Crystals that contain zirconium: minimum direct gap and density

This table gives calculated minimum direct gap and density for 10 crystals that contain zirconium. The calculations used r2SCAN and were run in VASP.

| crystal | minimum direct gap (eV) | density (g/cm³) |
|---|---|---|
| ZrHf2O6 (I4/mmm) | 4.16 | 9.3 |
| ZrAl2PbO6 (I-42m) | 3.11 | 7.2 |
| ZrHfSi2O8 (P422) | 3.94 | 6.5 |
| LaZrNO2 (Imma) | 2.29 | 6.5 |
| Zr3HfSe8 (Amm2) | 0.80 | 6.2 |
| CaZr2PbO6 (P4/mmm) | 3.38 | 6.2 |
| BaZrAl2O6 (I-42m) | 3.40 | 5.9 |
| ZrGe2SnO6 (Fm-3m) | 1.92 | 5.6 |
| Zr2HfS6 (P-3m1) | 0.56 | 5.2 |
| MgZrO3 (cubic perovskite) | 1.77 | 4.0 |

The minimum direct gap mostly goes up with the density. LaZrNO2 and BaZrAl2O6 go against this. LaZrNO2 has the higher density (6.5 g/cm³ against 5.9 g/cm³), yet its minimum direct gap is smaller (2.29 eV against 3.40 eV). The range of density runs from 4.0 g/cm³ for MgZrO3 up to 9.3 g/cm³ for ZrHf2O6.